All entries in the table come from r2SCAN-L calculations in VASP and give the degree of spin polarisation near the Fermi level, density of states near the Fermi level and maximum atomic spin moment of 10 crystals that contain iron. All calculations used structures relaxed beforehand with PBEsol.

| crystal | structure | degree of spin polarisation (%) | DOS within 0.2 eV of the Fermi level (states/eV per atom) | max. spin moment of an atom (μB) |
|---|---|---|---|---|
| FeCo2Ni | P4/mmm | 63 | 0.8 | 2.700 |
| FeCo2Pd | P4/mmm | 66 | 0.8 | 2.849 |
| In2Fe4Co | R-3m | 26 | 0.6 | 2.533 |
| Ga2Fe4Co | R-3m | 25 | 0.7 | 2.311 |
| Sr2FePbO6 | I4/m | 21 | 0.2 | 2.625 |
| FeCo2Pt | P4/mmm | 60 | 0.8 | 2.849 |
| Ba2FePbO6 | Fm-3m | 16 | 0.1 | 2.649 |
| Ca2FePbO6 | I4/m | 71 | 0.2 | 1.846 |
| FeCoPdPt | Pmmm | 39 | 0.5 | 3.064 |
| Fe2Ir7 | P-31m | 5 | 1.1 | 2.563 |

The density of states near the Fermi level is highest for Fe2Ir7, at 1.1 states/eV per atom, and lowest for Ba2FePbO6, at 0.1 states/eV per atom. Within these crystals, the maximum atomic spin moment gives little guide to the density of states near the Fermi level. In2Fe4Co and Fe2Ir7 have nearly the same maximum atomic spin moment, 2.533 μB and 2.563 μB, but their density of states near the Fermi level differs clearly, 0.6 states/eV per atom against 1.1 states/eV per atom. For the 3 crystals that contain lead, the mean density of states near the Fermi level comes to 0.2 states/eV per atom. The other crystals average 0.8 states/eV per atom.